The table lists the minimum direct gaps of 7 crystals that contain tellurium, which we calculate with PBE+D2 in Quantum ESPRESSO. The structures come from a prior relaxation with PBEsol. The mean atomic mass does not come from the calculations but follows from the formula.

\begin{tabular}{lrrr}
\hline
crystal & structure & minimum direct gap (eV) & mean atomic mass (u) \\
\hline
ZnCdTe2 & I-42d & 0.999 & 108.2 \\
Cd6Te2SeS3 & Pmm2 & 0.564 & 92.1 \\
Zn6Te2SeS3 & Pmm2 & 1.188 & 68.6 \\
VCu3Te4 & P-43m & 0.892 & 94.0 \\
CdTe & wurtzite & 0.816 & 120.0 \\
ZnTe & zinc blende & 1.315 & 96.5 \\
MgZn5Te6 & Pmm2 & 1.450 & 93.1 \\
\hline
\end{tabular}

The minimum direct gap reaches its maximum for MgZn5Te6 (1.450 eV) and its minimum for Cd6Te2SeS3 (0.564 eV). Sorting by the mean atomic mass leaves the minimum direct gap without any clear pattern. The 4 crystals that contain zinc have a mean minimum direct gap of 1.238 eV, the others one of 0.757 eV. Compare Cd6Te2SeS3 and MgZn5Te6: the mean atomic mass is almost equal (92.1 u, 93.1 u), whereas the minimum direct gap differs clearly (0.564 eV, 1.450 eV).